The table below lists the substitution energy, distance to the site's neighbours and change in volume per atom of 11 tantalum-doped crystals, all calculated with MACE-MPA-0 in MACE 0.3.16.

| crystal | crystal structure | defect | substitution energy (eV) | mean distance to neighbours (Å) | change in volume (%) |
|---|---|---|---|---|---|
| InSb | zinc blende | Ta-doped, cell of 32 atoms | 2.348 | 2.72 | -0.66 |
| SiGe2Sn | P3m1 | Ta-doped, cell of 36 atoms | 2.165 | 2.52 | -1.34 |
| PbTe | rock salt | Ta-doped, cell of 32 atoms | 2.037 | 2.91 | -1.32 |
| HfN | rock salt | Ta-doped, cell of 32 atoms | 1.720 | 2.28 | -0.36 |
| Zr3HfO8 | I-42m | Ta-doped, cell of 48 atoms | 1.171 | 1.93 | -0.70 |
| InP | zinc blende | Ta-doped, cell of 32 atoms | 0.868 | 2.45 | -0.77 |
| Pa | fcc | Ta-doped, cell of 27 atoms | 0.712 | 3.24 | -1.11 |
| TiSi | Cmmm | Ta-doped, cell of 32 atoms | 0.656 | 2.79 | 1.04 |
| TiNbSiGe | Cm | Ta-doped, cell of 32 atoms | 0.618 | 2.89 | 0.23 |
| Ti2CuAuSi4 | P-4m2 | Ta-doped, cell of 32 atoms | 0.393 | 2.81 | 0.32 |
| WB4 | Immm | Ta-doped, +1.5% biaxial strain in the (001) plane, cell of 30 atoms | 0.173 | 2.31 | 0.44 |

A quick scan shows that the substitution energy ranges from 0.173 eV for Ta-doped WB4 up to 2.348 eV for Ta-doped InSb. As a general pattern, the substitution energy tends to be lower where the change in volume per atom is larger. Some crystals may not follow it. Exceptions do occur, such as Ta-doped InSb compared with Ta-doped Pa. With -0.66 % against -1.11 %, Ta-doped InSb has the larger change in volume per atom, but its substitution energy (2.348 eV) is higher than that of Ta-doped Pa (0.712 eV). On average, the substitution energy is 0.556 eV for the 3 crystals that contain titanium and 1.399 eV for the remaining ones. The defects are neutral, and their energies are for atoms exchanged with the pure elements.